## A comparison of density, electronic permittivity and volume per atom in crystals that contain tantalum

In the following table, 6 crystals that contain tantalum are compared by their density, electronic permittivity and volume per atom. These values come from calculations with PBEsol in the unnamed plane-wave code. Unlike the other columns, the mean atomic mass was not calculated in the runs but simply worked out from the formula.

```
crystal            structure  density (g/cm³)  mean atomic mass (u)  electronic relative permittivity  volume per atom (Å³)
Ta2O5                   Cmmm            7.613                 63.13                              5.41                  13.8
TaCu3SeS3                R3m            5.545                 68.34                              6.76                  20.5
ScTaPb2O6               I4/m            9.276                 73.63                              6.82                  13.2
Ta2ZnCd3N6              C2/m            9.698                 70.71                             11.65                  12.1
Ta2O5                 I4/mmm            5.576                 63.13                              4.14                  18.8
CsTaO3      cubic perovskite            8.766                 72.37                              6.35                  13.7
```

In this table, the ranking by density is the ranking by volume per atom turned upside down. Looking at the volume per atom, the two ends of the range are TaCu3SeS3 with 20.5 Å³ and Ta2ZnCd3N6 with 12.1 Å³.

The calculations describe the crystals as they would be, but they do not show whether all of them can be made. Some exist only on paper.